This page collects the volume per atom and density of 11 crystals that contain silicon, as calculated with CHGNet 0.3.0 in the chgnet package. The mean atomic mass depends only on the formula, so it is not an outcome of the calculations.

| crystal | volume per atom (Å³) | density (g/cm³) | mean atomic mass (u) |
|---|---|---|---|
| SiO2 (I4_1/amd) | 8.680 | 3.8 | 20.03 |
| MgSiN2 (Pna2_1) | 10.880 | 3.1 | 20.10 |
| ZrSi2SnO8 (Immm) | 10.356 | 5.3 | 32.84 |
| NbSiC2 (P3m1) | 12.279 | 4.9 | 36.25 |
| TiSi (rock salt) | 16.090 | 3.9 | 37.98 |
| CoNi3Si8 (C2/m) | 13.098 | 4.9 | 38.31 |
| Si6Sn (R3m) | 22.468 | 3.0 | 41.03 |
| TaSi2 (I4/mmm) | 14.721 | 8.9 | 79.04 |
| NdRh2Si2 (I4/mmm) | 17.191 | 7.8 | 81.25 |
| Pt3IrSi4 (Pm) | 15.271 | 12.1 | 111.22 |
| Pt4SiGe (P-6m2) | 15.635 | 15.6 | 146.84 |

- On the whole, crystals with a higher mean atomic mass also have a larger volume per atom, though the trend is not strict.
- Comparing TaSi2 and TiSi shows an exception. The mean atomic mass is higher for TaSi2 (79.04 u) than for TiSi (37.98 u). The volume per atom, however, is smaller for TaSi2 (14.721 Å³) than for TiSi (16.090 Å³).
- In this set, SiO2 has the smallest volume per atom, at 8.680 Å³, and Si6Sn the largest volume per atom, at 22.468 Å³.